# Table of mean nearest-neighbour distance, effective hole mass and minimum direct gap for crystals that contain lutetium

For 9 crystals that contain lutetium, mean nearest-neighbour distance, effective hole mass and minimum direct gap were calculated with r2SCAN using VASP. The results are given below. Unlike the other quantities, the mean atomic mass requires no calculation of the crystal. It is fixed by the formula.

| crystal | mean nearest-neighbour distance (Å) | mean atomic mass (u) | hole mass (mₑ) | minimum direct gap (eV) |
|---|---|---|---|---|
| CsLuCdTe3 (Cmcm) | 3.0334 | 133.8 | 0.4 | 1.9 |
| LuBi2ClO4 (P4/mmm) | 2.3834 | 86.5 | 0.9 | 2.0 |
| Lu2SO2 (P-3m1) | 2.3383 | 82.8 | 0.9 | 3.6 |
| LuYO3 (cubic perovskite) | 2.2644 | 62.4 | 0.9 | 1.2 |
| LuVS4 (I4_1/amd) | 2.2352 | 59.0 | 1.1 | 0.9 |
| LuYO3 (Pnma) | 2.1971 | 62.4 | 1.0 | 5.0 |
| CsLuTi2O6 (Amm2) | 2.0033 | 50.0 | 1.6 | 3.4 |
| LuYTaNbO8 (P2) | 1.9705 | 55.5 | 1.8 | 4.2 |
| LuYAl2O6 (R32) | 1.9511 | 41.4 | 0.9 | 5.9 |

In general, where the mean nearest-neighbour distance is larger, the effective hole mass is smaller. LuVS4 and LuYAl2O6 deviate from this tendency. LuVS4 has the larger mean nearest-neighbour distance of the two (2.2352 Å against 1.9511 Å), yet its effective hole mass is larger than that of LuYAl2O6 (1.1 mₑ against 0.9 mₑ). LuYTaNbO8 and LuYAl2O6 have nearly the same mean nearest-neighbour distance (1.9705 Å and 1.9511 Å) but clearly different effective hole masses (1.8 mₑ and 0.9 mₑ).